Crystals of space group P3m1: elastic constant C11, elastic constant C33 and maximum zone-centre phonon frequency without LO shift

The table below gives the elastic constant C11, elastic constant C33 and maximum zone-centre phonon frequency without LO shift of 16 crystals of space group P3m1. All values come from PBE+D3(BJ) calculations carried out in the unnamed code.

```
crystal      C11 (GPa)  C33 (GPa)  max. phonon at Γ, no LO shift (cm⁻¹)
Nb2SeS3         169.68         61                                387.11
NbSnSe2S2       129.47         44                                345.12
Ti2Se3S         124.47         57                                360.59
Hf2Se3S         124.01         45                                301.39
Zr2Se3S         115.45         48                                310.84
SnSeS           113.09         30                                305.83
Ga4Se3S          96.16         38                                323.72
Nb2Te3Se         95.84         74                                269.85
ScInGeS          84.53        115                                282.91
Ti4Te3Se3S2      72.24         45                                363.49
Ga2Tl2TeSe3      62.61         37                                237.14
In4TeSe2S        60.71         35                                244.95
Ca2BrCl3         46.55         17                                280.94
AgSbI4           33.57         52                                163.77
CdPbI4           31.18         21                                136.34
NaInI4           25.53         31                                157.13
```

The elastic constant C11 spans a range from 25.53 GPa for NaInI4 to 169.68 GPa for Nb2SeS3. A higher elastic constant C11 tends to go with a higher maximum zone-centre phonon frequency without LO shift in this table. Compare Hf2Se3S with Ti4Te3Se3S2. The elastic constant C11 of Hf2Se3S is higher (124.01 GPa against 72.24 GPa), while its maximum zone-centre phonon frequency without LO shift is lower (301.39 cm⁻¹ against 363.49 cm⁻¹). Replacing one element by the next heavier member of its group does not shift the elastic constant C11 consistently: Ti2Se3S 124.47 GPa, Zr2Se3S 115.45 GPa, Hf2Se3S 124.01 GPa. Averaged over the 3 crystals that contain iodine, the elastic constant C11 is 30.09 GPa. For the rest of the table it is 99.60 GPa.